## Calculated density of states near the Fermi level, change in volume per atom and distance to the site's neighbours of point defects in crystals that contain platinum

For 10 point defects in crystals that contain platinum, the table gives density of states near the Fermi level, change in volume per atom and distance to the site's neighbours as calculated with PBE in VASP.

| crystal | crystal structure | defect | DOS within 0.4 eV of the Fermi level (states/eV per atom) | change in volume (%) | mean distance to neighbours (Å) |
|---|---|---|---|---|---|
| BaPt5 | P6/mmm | 25% La, −1.5% biaxial strain in the (0001) plane | 0.70 | -0.1 | 3.3895 |
| CaPt2 | cubic Laves | Hf-doped, cell of 24 atoms | 0.63 | -1.1 | 3.1772 |
| NaPt2 | cubic Laves | Ti-doped, cell of 24 atoms | 0.53 | -0.8 | 3.1362 |
| Al4Cu2PtRu | Cmm2 | 25% Fe | 0.48 | -1.2 | 2.7030 |
| Ti6Al16Pt7 | Fm-3m | Sn-doped, cell of 29 atoms | 0.38 | 1.9 | 2.8908 |
| Al4CuPt | I422 | Zn-doped, cell of 24 atoms | 0.37 | -0.1 | 2.9961 |
| Li2PtSb | F-43m | Pb-doped, cell of 32 atoms | 0.30 | 1.0 | 2.8247 |
| PtSi | Pnma | 12.5% Ag | 0.29 | 1.5 | 2.7308 |
| TaPt4MoSi6 | Pm | Ga-doped, cell of 24 atoms | 0.26 | 0.6 | 2.6639 |
| PdPt3Si3Ge | Pm | 16.7% Al | 0.25 | 0.2 | 2.6513 |

A larger distance to the site's neighbours tends to go with a higher density of states near the Fermi level. Against this tendency, Zn-doped Al4CuPt has a larger distance to the site's neighbours than Al4Cu2PtRu with 25% Fe (2.9961 Å against 2.7030 Å) and yet a lower density of states near the Fermi level (0.37 states/eV per atom against 0.48 states/eV per atom).